This section turns to 16 crystals that contain titanium, whose formation energy, mean nearest-neighbour distance and density were computed with PET-OMAD-S as implemented in UPET 0.3.1 and are listed in the table that follows. The column of mean atomic masses stands apart from the rest, as these values follow from the formula rather than from the calculations.

| crystal | mean atomic mass (u) | formation energy (eV/atom) | mean nearest-neighbour distance (Å) | density (g/cm³) |
|---|---|---|---|---|
| TiNbMo2 (Imm2) | 83.2 | -0.13 | 2.684 | 8.7 |
| Hf3TiC4 (Pm-3m) | 78.9 | -0.95 | 2.273 | 11.2 |
| TiTaCu6 (Pmm2) | 76.3 | -0.03 | 2.526 | 10.0 |
| ZrHf2TiSi4 (Pm) | 76.1 | -0.91 | 2.548 | 7.7 |
| Ti3P2Te3 (P-62m) | 73.5 | -0.40 | 2.705 | 6.3 |
| TiTa2VSi4 (Pmm2) | 71.6 | -0.42 | 2.588 | 8.1 |
| LiTiAg2 (Heusler) | 67.6 | 0.02 | 2.739 | 7.1 |
| HfTi2TaN4 (P3m1) | 63.9 | -1.74 | 2.148 | 10.5 |
| Zr2HfTiN4 (Imma) | 58.1 | -1.93 | 2.221 | 8.7 |
| Ti2VWSi4 (Pmmm) | 55.4 | -0.39 | 2.505 | 6.6 |
| K2TiAs2 (Ibam) | 55.2 | -0.62 | 2.810 | 3.0 |
| HfTi2VSi4 (Pmm2) | 54.7 | -0.52 | 2.559 | 6.1 |
| Ti2Al5W (Pmm2) | 51.8 | -0.27 | 2.689 | 5.6 |
| TiMo2Si6 (C222) | 45.4 | -0.60 | 2.517 | 5.6 |
| Ti3MoN2 (Imm2) | 44.6 | -1.25 | 2.015 | 6.1 |
| Ti6C5N (C2/m) | 30.1 | -1.13 | 2.136 | 5.1 |

The largest mean nearest-neighbour distance in the table is found for K2TiAs2, namely 2.810 Å, and the smallest for Ti3MoN2, namely 2.015 Å. Looking across the table, the formation energy is mostly higher where the mean nearest-neighbour distance is larger, even if this does not hold for every pair of crystals. K2TiAs2 runs against this tendency: its mean nearest-neighbour distance of 2.810 Å is larger than that of TiTaCu6 (2.526 Å), yet its formation energy, -0.62 eV/atom, is lower than the -0.03 eV/atom found for TiTaCu6. A close match in mean nearest-neighbour distance does not guarantee a similar formation energy: TiTaCu6 and ZrHf2TiSi4, with 2.526 Å and 2.548 Å, have a formation energy of -0.03 eV/atom and -0.91 eV/atom respectively.